For 17 films with (110) faces that contain nitrogen I calculated band gap and mean nearest-neighbour distance with PBEsol. The runs were done in GPAW, and the results are in the table.

| crystal | crystal structure | film | band gap (eV) | mean nearest-neighbour distance (Å) |
|---|---|---|---|---|
| Ge2N2O(110) | Cmc2_1 | 14.8 Å | 2.0 | 1.7959 |
| Sc2InN3(110) | I4/mmm | 6.8 Å | 1.3 | 2.1995 |
| AlN(110) | rock salt | 15.7 Å | 1.2 | 1.9858 |
| InN(110) | zinc blende | 3.5 Å | 1.2 | 2.0461 |
| YScInN3(110) | I4mm | 7.0 Å | 0.9 | 2.2347 |
| In2AsN(110) | – | 9 Å, N at the surface | 0.2 | 2.2883 |
| YInN2(110) | P4/mmm | 11.9 Å | 0.0 | 2.3260 |
| In5As3N2(110) | – | 11 Å, N at the surface | 0.0 | 2.3650 |
| Sc2TiN3(110) | – | 10 Å, Ti at the surface | 0.0 | 2.0789 |
| CrN(110) | rock salt | 4.3 Å | 0.0 | 1.9851 |
| ZrTi2CN2(110) | I4mm | 8.7 Å | 0.0 | 2.0675 |
| Sc2TaN3(110) | – | 10 Å, Ta at the surface | 0.0 | 2.1372 |
| TiN(110) | rock salt | 4.5 Å | 0.0 | 2.0458 |
| ZrTiN2(110) | P4/mmm | 4.4 Å | 0.0 | 2.1016 |
| ScInN2(110) | P4/mmm | 6.8 Å | 0.0 | 2.2258 |
| Al7As5N2(110) | – | 14 Å, N at the surface | 0.0 | 2.2381 |
| SrZn2N2(110) | P2/m | 5.1 Å | 0.0 | 2.0330 |

Of all entries, In5As3N2(110) has the largest mean nearest-neighbour distance, at 2.3650 Å. Ge2N2O(110) has the smallest, at 1.7959 Å. In this set, mean nearest-neighbour distance does not follow band gap in any clear way.